A table of lattice parameter c and band gap for crystals of space group R-3 that contain hydrogen

In this example, the unnamed code and r2SCAN were used to calculate the lattice parameter c and band gap for 7 crystals of space group R-3 that contain hydrogen, and the results are collected in the table below.

| crystal | c (Å) | band gap (eV) |
|---|---|---|
| PdSnH6 | 12.460 | 0.00 |
| MoSnH2O6 | 14.159 | 2.08 |
| CoPtH6 | 10.951 | 0.00 |
| MoSiH2O6 | 13.192 | 1.62 |
| MoGeH2O6 | 13.535 | 1.80 |
| ZrMoH2O6 | 14.462 | 1.84 |
| TaNbH2O6 | 14.301 | 2.55 |

Looking down the column, ZrMoH2O6 has the largest lattice parameter c in the table (14.462 Å), while CoPtH6 has the smallest (10.951 Å). As a general pattern, the band gap tends to be larger where the lattice parameter c is larger. Some crystals may not follow it. Not every pair follows it. Compare ZrMoH2O6 and MoSnH2O6: the lattice parameter c of ZrMoH2O6 is 14.462 Å, that of MoSnH2O6 is 14.159 Å, but for the band gap we find 1.84 eV for ZrMoH2O6 and 2.08 eV for MoSnH2O6, so the band gap of ZrMoH2O6 is smaller. Consider the series MoSiH2O6 13.192 Å, MoGeH2O6 13.535 Å, MoSnH2O6 14.159 Å. From one crystal to the next, a single element is replaced by the one below it in the same group, and each time the lattice parameter c increases.

These results do not tell us which of the crystals can be made. Some of them have only ever existed on paper.